## Point defects in crystals that contain chromium, calculated outward shift of the neighbours, defect formation energy and maximum atomic spin moment

Each row gives the outward shift of the neighbours, defect formation energy and maximum atomic spin moment of one of 14 point defects in crystals that contain chromium, as calculated with PBEsol in the unnamed code.

```
crystal    crystal structure                                                                                      defect  mean outward shift of neighbours (Å)  defect formation energy (eV)  max. spin moment of an atom (μB)
MnCr2O4               spinel                                                                Cr vacancy, cell of 27 atoms                                 0.214                          2.55                             3.623
CrAu7                  Fm-3m                                                         Au-on-Cr antisite, cell of 32 atoms                                 0.032                         −0.73                             3.619
LaCrAsS               P4/nmm                                                                La vacancy, cell of 31 atoms                                −0.148                          6.44                             2.789
CrF3                    R-3c                                                                 F vacancy, cell of 31 atoms                                 0.002                          4.72                             2.604
Nb3CrS6               P6_322                                                  Nb vacancy (site 1 of 2), cell of 39 atoms                                −0.019                          4.43                             2.446
Cr2CuS4               spinel                                                         Cu-on-Cr antisite, cell of 28 atoms                                 0.039                          2.02                             2.380
Mg6ZnCrO8             P4/mmm                                                  Mg vacancy (site 2 of 3), cell of 31 atoms                                 0.117                          2.03                             2.369
NaCrS2                  R-3m                                                                Cr vacancy, cell of 27 atoms                                 0.200                          3.40                             2.339
Zr4CrN5                 Immm                                                  Zr vacancy (site 1 of 2), cell of 29 atoms                                 0.084                          3.28                             2.257
Cr2O3                   R-3c                                                                Cr vacancy, cell of 39 atoms                                 0.098                         −1.47                             2.171
VCrO3                    R3c                                                                 V vacancy, cell of 39 atoms                                 0.139                          3.27                             2.103
Hf2CrCN2                P3m1                                            C-on-N antisite (next to 6 Hf), cell of 24 atoms                                −0.018                          1.85                             1.916
Sr2CrClO4               Pbcm                                                   O vacancy (site 2 of 2), cell of 31 atoms                                 0.148                          4.57                             1.646
CrW3C2N2                Fmm2  W vacancy (next to 4 C and 2 N), −2.4% biaxial strain in the (001) plane, cell of 23 atoms                                 0.010                          3.75                             0.666
```

Defect formation energy ranges from −1.47 eV for the Cr vacancy in Cr2O3 to 6.44 eV for the La vacancy in LaCrAsS. Here defect formation energy and outward shift of the neighbours vary without a clear connection. The defects are neutral, and their energies refer to atoms exchanged with the pure elements.